# Table of band gap, density and volume per atom: crystals that contain oxygen

For 10 crystals that contain oxygen, the band gap, density and volume per atom were calculated with RPBE using SIESTA, and the table gives the results. The mean atomic mass is not a calculated result but follows from the formula.

| crystal | structure | band gap (eV) | density (g/cm³) | volume per atom (Å³) | mean atomic mass (u) |
|---|---|---|---|---|---|
| VAlCd4O8 | P2/m | 0.508 | 6.282 | 12.4 | 46.8 |
| SiO2 | P3_221 | 5.738 | 2.535 | 13.1 | 20.0 |
| CaHfO3 | cubic perovskite | 3.658 | 6.251 | 14.2 | 53.3 |
| HfWO4 | Cmmm | 0.000 | 9.489 | 12.4 | 71.1 |
| Sn2O | CdI2 type | 0.000 | 6.736 | 20.8 | 84.5 |
| Cu4SiCO6 | C2 | 1.414 | 3.539 | 15.3 | 32.5 |
| Ba2ZrHfO6 | I4/m | 3.254 | 6.920 | 15.4 | 64.0 |
| ZrSiO4 | I4_1/amd | 4.382 | 4.460 | 11.4 | 30.6 |
| CoO | R-3m | 0.000 | 6.477 | 9.6 | 37.5 |
| Sr2Ti2Sb2OF2 | I4/mmm | 0.000 | 5.010 | 20.9 | 63.2 |

Split by whether they contain silicon, the crystals differ in mean band gap: 3.845 eV for those 3, 1.060 eV for the others. Where the band gap is larger, the mean atomic mass is usually lower. The tendency fails for Ba2ZrHfO6 and CoO. Although Ba2ZrHfO6 has the larger band gap, 3.254 eV against 0.000 eV, its mean atomic mass of 64.0 u is higher than the 37.5 u of CoO.

Volumes from RPBE tend to be slightly above measured values, which makes densities slightly too low. Calculations of this kind do not show whether all of these crystals can be made. Some exist only on paper.